This table holds calculated band gaps for 9 crystals that contain indium. The calculations used HSE03 and were run in VASP. The crystal structures used here had been relaxed beforehand with r2SCAN. The mean atomic mass in the table is not a result of the calculations. It follows from the formula of each crystal.

<table>
<tr><th>crystal</th><th>band gap (eV)</th><th>mean atomic mass (u)</th></tr>
<tr><td>MgGaInO4 (Imma)</td><td>3.654</td><td>38.98</td></tr>
<tr><td>Al2Ga5InAs8 (Cm)</td><td>1.335</td><td>69.80</td></tr>
<tr><td>Sc6AlGa2InN10 (Amm2)</td><td>1.126</td><td>34.55</td></tr>
<tr><td>Al3Ga2InSb6 (P1)</td><td>1.029</td><td>88.81</td></tr>
<tr><td>AlGaIn2As4 (R3m)</td><td>0.610</td><td>78.25</td></tr>
<tr><td>Ga3InSb4 (I-42m)</td><td>0.413</td><td>101.38</td></tr>
<tr><td>GaIn2SbAs2 (Imm2)</td><td>0.341</td><td>95.16</td></tr>
<tr><td>AlIn2Bi2P (I-4m2)</td><td>0.000</td><td>117.59</td></tr>
<tr><td>In3SbAs2 (P3m1)</td><td>0.000</td><td>102.68</td></tr>
</table>

Crystals with a higher mean atomic mass mostly have a smaller band gap. An exception to this is MgGaInO4. Its mean atomic mass (38.98 u) is higher than that of Sc6AlGa2InN10 (34.55 u), yet its band gap (3.654 eV) is larger than the 1.126 eV of Sc6AlGa2InN10.